## Density of states near the Fermi level and work function of films that contain niobium

This table holds calculated density of states near the Fermi level and work function for 15 films that contain niobium. The method is r2SCAN, the program VASP. Relaxation of the structures was done separately, with PBEsol.

| crystal | crystal structure | film | DOS within 0.2 eV of the Fermi level (states/eV per atom) | work function (eV) |
|---|---|---|---|---|
| TaNbSi4(0001) | – | 9 Å, Ta at the surface | 0.71 | 4.136 |
| Ti2Ta2Nb2C3(001) | C2/m | 14.5 Å | 0.62 | 4.521 |
| TaNbC2(100) | C2/m | 17.8 Å | 0.27 | 3.577 |
| ZrHfNbN3(110) | I4mm | 4.5 Å | 0.43 | 2.807 |
| NbMo(100) | P2/m | 9.3 Å | 0.63 | 3.702 |
| Ta3NbN4(100) | Imm2 | 4.4 Å | 0.87 | 4.169 |
| NbPSe(100) | Immm | 6.9 Å | 0.55 | 4.869 |
| NbW2Mo(010) | Cmm2 | 6.7 Å | 0.90 | 4.744 |
| NbC(11-20) | P6_3/mmc | 6.2 Å | 0.41 | 3.837 |
| Ta2Nb3Rh5(101) | – | 11 Å, Ta at the surface | 0.61 | 4.494 |
| TaNbCN(010) | Pmm2 | 11.0 Å | 0.35 | 3.352 |
| Nb2CN(11-20) | P3m1 | 6.5 Å | 0.49 | 3.714 |
| TiNbN2(10-10) | P-3m1 | 5.0 Å | 0.60 | 4.047 |
| Nb2WMo(010) | Cmmm | 6.8 Å | 1.00 | 4.740 |
| Nb2SiAsP2(100) | – | 8 Å, Si at the surface | 0.39 | 3.944 |

As a rule, where the density of states near the Fermi level is higher, the work function is larger too. Against this tendency, TaNbSi4(0001) has a higher density of states near the Fermi level than NbPSe(100) (0.71 states/eV per atom against 0.55 states/eV per atom) and yet a smaller work function (4.136 eV against 4.869 eV). One more counterexample is given by NbMo(100) and TiNbN2(10-10). The density of states near the Fermi level of NbMo(100), 0.63 states/eV per atom, is higher than the 0.60 states/eV per atom of TiNbN2(10-10), yet the work function of NbMo(100), 3.702 eV, is smaller than the 4.047 eV of TiNbN2(10-10). The 3 crystals that contain molybdenum have a mean density of states near the Fermi level of 0.84 states/eV per atom, the others one of 0.53 states/eV per atom.